### Survey of effective electron mass, lattice parameter c and band gap across crystals of space group I-42m that contain oxygen

The following 6 crystals of space group I-42m that contain oxygen were calculated with r2SCAN+SOC. The program was the unnamed code. The table shows their effective electron mass, lattice parameter c and band gap.

```
crystal  electron mass (mₑ)  c (Å)  band gap (eV)
Hf3SnO8                 0.7  10.49           4.46
ZrHf3O8                 0.9  10.42           5.04
Hf3TiO8                 3.0  10.41           3.87
VAg3O4                  0.7   9.81           0.83
Na3VO4                  2.4   9.47           4.33
VCu3O4                  0.6   8.93           0.42
```

The lattice parameter c spans a range from 8.93 Å for VCu3O4 to 10.49 Å for Hf3SnO8. The lattice parameter c and the band gap tend to rise together. Where the lattice parameter c is larger, the band gap is mostly larger too. Compare Hf3SnO8 and ZrHf3O8. The lattice parameter c of Hf3SnO8 is larger, at 10.49 Å against 10.42 Å. Yet its band gap is smaller: 4.46 eV against 5.04 eV. The mean lattice parameter c is 9.40 Å among the 3 crystals that contain vanadium. It is 10.44 Å among all other entries.